**Computed volume per atom, Debye temperature, Poisson's ratio and longitudinal speed of sound: crystals of three elements**

Each row of the table below is one of 21 crystals of three elements. The columns give the volume per atom, Debye temperature, Poisson's ratio and longitudinal speed of sound, which we calculated with MACE-MPA-0 in MACE.

\begin{tabular}{lrrrr}
\hline
crystal & volume per atom (Å³) & elastic Debye temperature (K) & Poisson's ratio & longitudinal speed of sound (km/s) \\
\hline
FeSiAs (half-Heusler) & 14.0 & 166 & 0.462 & 4.40 \\
SrCrO4 (I4\_1/amd) & 16.2 & 277 & 0.374 & 4.66 \\
Zr2CuOs (P4/mmm) & 17.7 & 291 & 0.348 & 4.69 \\
SrWS4 (I4\_1/a) & 26.4 & 214 & 0.328 & 3.78 \\
TaV2N3 (P-6m2) & 9.5 & 509 & 0.328 & 6.39 \\
AlInP2 (R3m) & 23.6 & 373 & 0.308 & 6.10 \\
Al3AsP2 (P3m1) & 21.5 & 458 & 0.307 & 7.25 \\
Mg3CdCu8 (P-4m2) & 14.6 & 333 & 0.305 & 4.63 \\
Pt3SnTe8 (P-3m1) & 27.0 & 186 & 0.295 & 3.12 \\
LiBiO3 (R-3c) & 12.5 & 384 & 0.292 & 4.96 \\
Co2PtRh (R-3m) & 13.4 & 412 & 0.288 & 5.40 \\
ZnFeCo2 (P4/mmm) & 11.9 & 465 & 0.284 & 5.83 \\
Zr7HfN8 (C2/m) & 12.2 & 580 & 0.283 & 7.31 \\
CoRu5Mo2 (Amm2) & 14.0 & 496 & 0.282 & 6.53 \\
LaNbC2 (P4/mmm) & 14.9 & 481 & 0.278 & 6.43 \\
Ti3InC (Pm-3m) & 15.1 & 479 & 0.241 & 6.15 \\
LaGaGe (P-6m2) & 23.5 & 293 & 0.237 & 4.33 \\
YAl4N5 (C2/m) & 10.3 & 734 & 0.236 & 8.23 \\
Sr4TeS3 (Pm-3m) & 30.6 & 286 & 0.228 & 4.57 \\
WSiGe (C2/m) & 14.3 & 522 & 0.218 & 6.41 \\
YSc2N3 (P-3m1) & 12.6 & 774 & 0.191 & 8.88 \\
\hline
\end{tabular}

As a rule, a larger volume per atom went along with a lower Debye temperature in this table. The rule was a tendency, and it had exceptions. The trend breaks for AlInP2 and FeSiAs. Although the volume per atom of AlInP2 is larger (23.6 Å³, compared with 14.0 Å³ for FeSiAs), the Debye temperature of AlInP2 is higher (373 K, compared with 166 K). The volume per atom alone did not fix the Debye temperature. For example, LiBiO3 (12.5 Å³) and YSc2N3 (12.6 Å³) were very close in volume per atom, but their Debye temperature values, 384 K and 774 K, were clearly apart.